**Density and volume per atom for a set of crystals with the zinc-blende structure**

The values in the table below are the density and volume per atom of 11 crystals with the zinc-blende structure, calculated with PET-OMat-S using UPET 0.3.1.

```
crystal  density (g/cm³)  volume per atom (Å³)
PbS                5.454                 36.42
AgBr               4.961                 31.43
HfSi               6.180                 27.75
TaAs               8.688                 24.45
FeGe               5.286                 20.18
PtS                9.534                 19.78
NiAs               6.022                 18.42
ZrC                5.190                 16.52
HfC                9.913                 15.96
TiC                3.744                 13.28
MoN                7.290                 12.52
```

I looked for a link between the volume per atom and the density, but within this table there is none that stands out. The density follows from dividing the mean atomic mass by the volume per atom, and if the mass is in u and the volume in Å³, a factor of 1.6605 converts the result to g/cm³. The mean volume per atom is 15.25 Å³ for the 3 crystals that contain carbon and 23.87 Å³ for all the others.